The values in this table were calculated, not taken from elsewhere: mean nearest-neighbour distance, density of states near the Fermi level and formation energy for 11 crystals of space group Pm that contain silicon, from PBEsol runs in CP2K. The mean atomic mass did not need a calculation and simply followed from the chemical formula.

```
crystal      mean nearest-neighbour distance (Å)  DOS within 0.2 eV of the Fermi level (states/eV per atom)  mean atomic mass (u)  formation energy (eV/atom)
Hf3Pt4Si                                    2.58                                                       0.47                167.98                     -1.0532
Ti3PtSi4                                    2.47                                                       0.62                 56.38                     -0.6597
TiPtRu2Si4                                  2.43                                                       0.30                 69.68                     -0.6445
Ni3PtSi4                                    2.30                                                       0.27                 60.44                     -0.5990
CoNi2IrSi4                                  2.30                                                       0.35                 60.11                     -0.5808
Ir4Si3Ge                                    2.43                                                       0.49                115.72                     -0.5633
HfNi2PtSi4                                  2.36                                                       0.41                 75.41                     -0.5561
Zr2Ni2Si3Ge                                 2.45                                                       0.56                 57.09                     -0.4545
Ni2IrMoSi4                                  2.38                                                       0.30                 64.74                     -0.4526
Co2Pt2SiGe3                                 2.36                                                       0.22                 94.25                     -0.4418
Ti3Ta2WSi2                                  2.61                                                       1.22                 93.19                     -0.2207
```

There was a general tendency for a larger mean nearest-neighbour distance to go with a higher density of states near the Fermi level. One exception was TiPtRu2Si4: its mean nearest-neighbour distance was larger than that of HfNi2PtSi4 (2.43 Å against 2.36 Å), yet its density of states near the Fermi level was lower (0.30 states/eV per atom against 0.41 states/eV per atom). Some of these crystals exist only on paper, and calculations like these did not tell whether all of them can be made.